**Table of substitution energy and gap between filled and empty levels for bismuth-doped crystals**

The substitution energy and gap between filled and empty levels given here for 7 bismuth-doped crystals are results of HSE06 calculations carried out with the unnamed plane-wave code.

| crystal | crystal structure | defect | substitution energy (eV) | gap between filled and empty levels (eV) |
|---|---|---|---|---|
| Zn2Sn2Sb3As | C2 | Bi-doped, cell of 32 atoms | 0.3 | 0.33 |
| CdSiP2 | I-42d | Bi-doped, cell of 40 atoms | 2.6 | 0.11 |
| ScTaO4 | P2/c | Bi-doped, cell of 24 atoms | 8.3 | 3.98 |
| Sr4SnO6 | R-3c | Bi-doped, cell of 44 atoms | 3.3 | 1.13 |
| Mg2SiO4 | P-3m1 | Bi-doped, cell of 42 atoms | 8.5 | 1.61 |
| TaAs | I4_1md | Bi-doped, cell of 36 atoms | 3.1 | 0.00 |
| TaNO | C2/m | Bi-doped, cell of 48 atoms | 7.8 | 2.48 |

The substitution energy mostly increases along with the gap between filled and empty levels. This does not hold for Bi-doped Zn2Sn2Sb3As and Bi-doped TaAs. The gap between filled and empty levels of Bi-doped Zn2Sn2Sb3As is larger, 0.33 eV against 0.00 eV, while its substitution energy is lower, 0.3 eV against 3.1 eV.

All defects are taken as neutral. Their energies are given for atoms exchanged with the pure elements.